### Minimum direct gap and ionisation energy of films that contain arsenic

Calculations with PBEsol in VASP 6.6.1 gave minimum direct gap and ionisation energy for 14 films that contain arsenic. The results are listed below. These calculations start from structures relaxed with another method, PBE.

| crystal | crystal structure | film | minimum direct gap (eV) | ionisation energy (eV) |
|---|---|---|---|---|
| Li3As(11-20) | P6/mmm | 11.3 Å | 0.96 | 4.001 |
| ZnSiAsP(11-20) | R3m | 3.9 Å | 0.61 | 4.905 |
| GaAs(110) | zinc blende | 18.3 Å | 0.58 | 4.905 |
| ZnGeAsP(11-20) | R3m | 8.0 Å | 0.49 | 4.960 |
| Al5SbAs3P(010) | Imm2 | 8.2 Å | 1.11 | 5.016 |
| LaAsO3(001) | P2_1/m | 12.1 Å | 2.81 | 5.095 |
| BAs(110) | zinc blende | 10.2 Å | 1.53 | 5.180 |
| AlInSbAs(11-20) | R3m | 4.4 Å | 1.49 | 5.252 |
| AlGaInAs3(010) | Imm2 | 4.2 Å | 1.31 | 5.264 |
| Al3AsN2(100) | Imm2 | 8.2 Å | 1.49 | 5.284 |
| ZnSnAsP(11-20) | R3m | 4.1 Å | 1.32 | 5.351 |
| Al3AsP2(100) | I-4m2 | 7.9 Å | 1.63 | 5.573 |
| AlInAsP(11-20) | R3m | 4.1 Å | 1.93 | 5.599 |
| Na3AsS4(001) | P-42_1c | 10.8 Å | 1.79 | 5.966 |

LaAsO3(001) has the largest minimum direct gap in the table, 2.81 eV. The smallest minimum direct gap belongs to ZnGeAsP(11-20), with 0.49 eV. A higher ionisation energy mostly goes with a larger minimum direct gap. ZnSnAsP(11-20) and LaAsO3(001) break the trend. The ionisation energy is higher for ZnSnAsP(11-20) (5.351 eV) than for LaAsO3(001) (5.095 eV). The minimum direct gap is smaller for ZnSnAsP(11-20) (1.32 eV) than for LaAsO3(001) (2.81 eV).